# Crystals of space group P4/mmm: calculated net spin moment per atom and mean nearest-neighbour distance

Here we compare 8 crystals of space group P4/mmm in terms of their net spin moment per atom and mean nearest-neighbour distance. The values were computed with PBEsol, using VASP 6.6.1.

```
crystal     net moment per atom (μB)  mean nearest-neighbour distance (Å)
Eu4AgAuGe2                      3.38                               3.1543
FeAuPt2                         0.99                               2.7453
Mn2ZnAg                         0.00                               2.6444
Ba2CeCrS6                       0.27                               2.6023
Mn5Ni2Pt3                       2.14                               2.5842
InFeCo2                         1.29                               2.4966
BaSr2Ru3O9                      0.28                               2.1192
Mn6SiSnC2                       0.56                               2.0375
```

In this table, the net spin moment per atom and the mean nearest-neighbour distance show no clear relation to each other. The mean nearest-neighbour distance spans a range from 2.0375 Å for Mn6SiSnC2 to 3.1543 Å for Eu4AgAuGe2.